## Calculated values of density, lattice parameter a, Fermi velocity and density of states near the Fermi level for crystals with the bcc structure

Here we gather the calculated density, lattice parameter a, Fermi velocity and density of states near the Fermi level of 7 crystals with the bcc structure. Every value was obtained with r2SCAN+rVV10 using the unnamed code.

| crystal | density (g/cm³) | a (Å) | mean Fermi velocity (×10⁵ m/s) | DOS within 0.2 eV of the Fermi level (states/eV per atom) |
|---|---|---|---|---|
| Ti | 4.49 | 3.2845 | 3.461 | 1.257 |
| Fe | 8.00 | 2.8514 | 4.479 | 0.725 |
| Co | 9.02 | 2.7894 | 5.032 | 0.933 |
| Ni | 9.31 | 2.7558 | 3.862 | 1.109 |
| Mo | 10.26 | 3.1432 | 8.337 | 0.562 |
| Rh | 12.07 | 3.0481 | 4.578 | 1.410 |
| W | 19.34 | 3.1607 | 8.544 | 0.390 |

Of all the crystals in the table, W has the highest Fermi velocity, at 8.544 ×10⁵ m/s, whereas Ti has the lowest Fermi velocity, at 3.461 ×10⁵ m/s. The table suggests that the density follows the Fermi velocity in the same direction, so that a higher Fermi velocity generally goes along with a higher density. Fe and Ni run against this tendency. Fe has the higher Fermi velocity (4.479 ×10⁵ m/s against 3.862 ×10⁵ m/s), while its density of 8.00 g/cm³ is lower than the 9.31 g/cm³ of Ni.